Electronic permittivity and lattice parameter c for a set of crystals of space group I4/mcm

Below are the electronic permittivity and lattice parameter c of 9 crystals of space group I4/mcm. They come from PBE calculations in VASP.

| crystal | electronic relative permittivity | c (Å) |
|---|---|---|
| LuAlO3 | 4.3 | 7.37 |
| LaAlO3 | 4.7 | 7.67 |
| SrTiO3 | 6.3 | 7.90 |
| GaBiO3 | 7.8 | 7.95 |
| PbTiO3 | 8.5 | 7.95 |
| SrHfO3 | 4.4 | 8.33 |
| SrSnO3 | 4.5 | 8.35 |
| SrZrO3 | 4.6 | 8.40 |
| BaZrO3 | 4.9 | 8.47 |

Here, knowing the lattice parameter c says little about the electronic permittivity. The highest electronic permittivity in the table belongs to PbTiO3 (8.5). The lowest electronic permittivity belongs to LuAlO3 (4.3).